All values in the table were calculated with PBEsol in VASP 6.6.1 and give the volume per atom, Young's modulus and Poisson's ratio of 11 crystals with the Heusler structure.

```
crystal,volume per atom (Å³),Young's modulus (GPa),Poisson's ratio
LiPdSn2,18.608,39.99,0.4184
ScGaAg2,17.120,59.97,0.4053
MgInAg2,18.276,68.36,0.3636
LiCd2Pt,16.783,74.60,0.3759
MnPd2Sn,15.799,84.48,0.4081
LiZn2Rh,13.094,108.25,0.3483
ScGaCu2,14.198,115.93,0.3385
LuInCu2,16.801,121.20,0.3062
FeRu2Pb,15.205,199.28,0.3406
AlFe2W,12.157,206.61,0.3682
Ti2PtMo,14.968,250.85,0.3024
```

LiPdSn2 has the largest volume per atom in the table (18.608 Å³), and AlFe2W has the smallest volume per atom (12.157 Å³). Crystals with a higher Young's modulus tend to have a smaller volume per atom. Compared with LiZn2Rh, FeRu2Pb has the higher Young's modulus (199.28 GPa against 108.25 GPa), yet its volume per atom is larger, at 15.205 Å³ against 13.094 Å³.